The distance to the site's neighbours, maximum gap near the Fermi level and substitution energy of lead-doped crystals

What follows is a table of 9 lead-doped crystals together with their distance to the site's neighbours, maximum gap near the Fermi level and substitution energy. The values are not measured but calculated, using PBEsol as implemented in VASP 6.6.1.

```
crystal    crystal structure                                                               defect  mean distance to neighbours (Å)  max. gap near the Fermi level (eV)  substitution energy (eV)
Au3AsS3                  R3c                                           Pb-doped, cell of 28 atoms                           2.7279                                0.97                      −0.1
GaIn3P4                 Pmm2  Pb-doped, +1.5% biaxial strain in the (001) plane, cell of 32 atoms                           2.6953                                0.32                       1.4
GaAlAs2                 P3m1                                           Pb-doped, cell of 36 atoms                           2.7508                                0.31                       1.5
GaIn2P3                 P3m1                                           Pb-doped, cell of 24 atoms                           2.6547                                0.26                       1.5
GaInO3                   R32                                           Pb-doped, cell of 40 atoms                           2.2680                                0.91                       3.1
Sr2ZrSnO6               I4/m                                           Pb-doped, cell of 30 atoms                           2.7493                                3.71                       4.2
Li5NbO5                 C2/m                                           Pb-doped, cell of 33 atoms                           2.4369                                3.02                       4.5
AlPO4                 C222_1                                           Pb-doped, cell of 24 atoms                           2.2127                                4.29                       6.5
Li2O            antifluorite                                           Pb-doped, cell of 24 atoms                           2.3392                                2.00                       6.7
```

The substitution energy and the maximum gap near the Fermi level tend to go together: where the substitution energy is higher, the maximum gap near the Fermi level is mostly larger as well. The tendency does not hold everywhere. Compared with Pb-doped Au3AsS3, Pb-doped GaAlAs2 has the higher substitution energy (1.5 eV against −0.1 eV) but a maximum gap near the Fermi level that is smaller, 0.31 eV against 0.97 eV. Another departure occurs between Pb-doped Li2O and Pb-doped Sr2ZrSnO6. Here Pb-doped Li2O combines the higher substitution energy, 6.7 eV as against 4.2 eV, with a maximum gap near the Fermi level of 2.00 eV that is smaller than that of Pb-doped Sr2ZrSnO6 (3.71 eV). Among the 4 crystals that contain gallium, the maximum gap near the Fermi level is 0.45 eV on average, while the remaining crystals give a mean of 2.80 eV.